Values of band gaps for crystals of space group C2/m

The following 10 crystals of space group C2/m are shown with band gaps. The calculations used WC and were run in GPAW. The geometries come from an earlier relaxation with PBEsol. The mean atomic mass is fixed by the formula. It is not an output of the calculations.

| crystal | mean atomic mass (u) | band gap (eV) |
|---|---|---|
| Mn4FeNiB4 | 37.75 | 0.00 |
| ScAlCu2O4 | 32.88 | 2.02 |
| Si3GeO8 | 23.74 | 3.64 |
| FeCo4 | 58.32 | 0.00 |
| MgNb2O6 | 34.01 | 3.89 |
| MgBi2O6 | 59.81 | 0.18 |
| Ti3VO8 | 26.88 | 0.00 |
| MgSiO3 | 20.08 | 4.55 |
| Pt2Te3Se | 141.99 | 0.00 |
| MgHgTe10 | 125.07 | 0.00 |

- The mean band gap is 2.38 eV for the 6 crystals that contain oxygen and 0.00 eV for the rest.
- Where the mean atomic mass is higher, the band gap is mostly smaller.
- Compare MgBi2O6 and Ti3VO8. The mean atomic mass is higher for MgBi2O6 (59.81 u) than for Ti3VO8 (26.88 u). The band gap is larger for MgBi2O6 (0.18 eV) than for Ti3VO8 (0.00 eV).